### Numerical experiment: maximum atomic spin moment, band gap on the k-point mesh and volume per atom of crystals that contain oxygen

In this experiment 11 crystals that contain oxygen were calculated with PBE+U in VASP, and their maximum atomic spin moment, band gap on the k-point mesh and volume per atom are set out below. Zero stands for any gap under 0.1 eV. Only the mean atomic mass is not a computed value. It is given by the formula of each crystal.

\begin{tabular}{lrrrrr}
\hline
crystal & structure & max. spin moment of an atom (μB) & gap on the k-point mesh (eV) & volume per atom (Å³) & mean atomic mass (u) \\
\hline
KFe11O17 & R3m & 4.3 & 1.99 & 13.03 & 31.91 \\
MnCdFeO4 & Pnma & 4.3 & 0.73 & 11.00 & 41.03 \\
Fe3AsO7 & R3m & 4.3 & 2.73 & 12.59 & 32.22 \\
Mg3FeNi8O16 & R3m & 4.2 & 0.00 & 10.44 & 30.51 \\
Ba3V2FeO9 & P6\_3/mmc & 3.7 & 1.38 & 13.61 & 47.58 \\
Sr2CoAu2O6 & I4/mmm & 2.4 & 0.00 & 13.81 & 65.83 \\
Ga4Ni3B3O15 & P1 & 1.8 & 0.00 & 11.69 & 29.10 \\
NiCuGe2O6 & C2/c & 1.8 & 0.36 & 12.34 & 36.35 \\
Na3CoNi4O8 & C2/m & 1.8 & 0.00 & 9.86 & 30.67 \\
K2Ni2O3 & P4\_32\_12 & 1.7 & 2.06 & 15.19 & 34.80 \\
VAg8O6 & P6\_3cm & 0.0 & 0.00 & 15.71 & 67.33 \\
\hline
\end{tabular}

On the whole, the mean atomic mass is higher where the volume per atom is larger. KFe11O17 and MnCdFeO4 do not fit the pattern. With 13.03 Å³, KFe11O17 has a larger volume per atom than MnCdFeO4 with 11.00 Å³, yet the mean atomic mass of KFe11O17 (31.91 u) is lower than that of MnCdFeO4 (41.03 u).